Calculated mean nearest-neighbour distance, minimum direct gap and surface energy for films that contain tellurium

Listed are 6 films that contain tellurium with their mean nearest-neighbour distance, minimum direct gap and surface energy, all calculated with PBEsol+D3 as implemented in SIESTA 5.4.2.

```
crystal          crystal structure    film  mean nearest-neighbour distance (Å)  minimum direct gap (eV)  surface energy (J/m²)
Hg5TeSe4(100)                I-4m2   8.8 Å                                2.631                      0.8                  0.358
ZnHg2Te3(010)                 Imm2  13.8 Å                                2.693                      0.9                  0.346
CdTe(110)              zinc blende  13.8 Å                                2.770                      1.4                  0.416
HgTe(10-10)               wurtzite   4.0 Å                                2.756                      1.5                  0.380
HgCdTe2(100)                Pmn2_1   4.6 Å                                2.750                      2.3                  0.379
Zn3Te2Se(11-20)               P3m1   4.3 Å                                2.503                      2.7                  0.459
```

The surface energies span 0.346 J/m² (ZnHg2Te3(010)) to 0.459 J/m² (Zn3Te2Se(11-20)). Crystals with a higher surface energy mostly have a larger minimum direct gap as well, though not without exception. CdTe(110) and HgCdTe2(100) go against this tendency: CdTe(110) has the higher surface energy (0.416 J/m² against 0.379 J/m²), yet its minimum direct gap is smaller (1.4 eV against 2.3 eV). With surface energies of 0.380 J/m² and 0.379 J/m², HgTe(10-10) and HgCdTe2(100) are almost alike in surface energy, yet their minimum direct gaps differ clearly: 1.5 eV against 2.3 eV.